The table below lists the maximum atomic spin moment and maximum gap near the Fermi level of 10 point defects in crystals that contain oxygen, as calculated with PBE in Quantum ESPRESSO.

```
crystal    crystal structure                                            defect  max. spin moment of an atom (μB)  max. gap near the Fermi level (eV)
MgZnGe2O6                 R3                        Au-doped, cell of 40 atoms                              0.44                                0.92
HfSi2SnO8              I-4m2        Si vacancy (site 2 of 2), cell of 35 atoms                              0.72                                1.67
Si3SnO8                 P2/m                                           6.25% N                              0.54                                1.89
BaZrO3                  Cmmm  8.33% N, +0.8% biaxial strain in the (110) plane                              0.58                                1.95
LiTaO3                   R3c                      Ta vacancy, cell of 39 atoms                              0.84                                2.32
HfTiO4                 I-4m2                      Ti vacancy, cell of 29 atoms                              0.39                                2.50
NaLiNb2O6                 R3                                            25% Ti                              0.16                                2.94
SiO2                P4_2/mnm                  F interstitial, cell of 25 atoms                              0.50                                3.41
MgZnSi2O6                 R3                                          7.14% Ga                              0.07                                4.16
Si3Ge2O10                 C2                        Al-doped, cell of 30 atoms                              0.14                                4.39
```

Looking at the maximum gap near the Fermi level column, Al-doped Si3Ge2O10 stands at the top with 4.39 eV, whereas Au-doped MgZnGe2O6, at 0.92 eV, has the smallest maximum gap near the Fermi level of the table. In general, a larger maximum atomic spin moment goes along with a smaller maximum gap near the Fermi level in these crystals, with some exceptions.

The comparison between the Ta vacancy in LiTaO3 and Au-doped MgZnGe2O6 departs from this pattern, since the Ta vacancy in LiTaO3 has the larger maximum atomic spin moment, 0.84 μB against 0.44 μB, while its maximum gap near the Fermi level is larger, 2.32 eV against 0.92 eV. A mean maximum gap near the Fermi level of 3.10 eV is found for the 5 crystals that contain silicon, and one of 2.13 eV for the remaining crystals.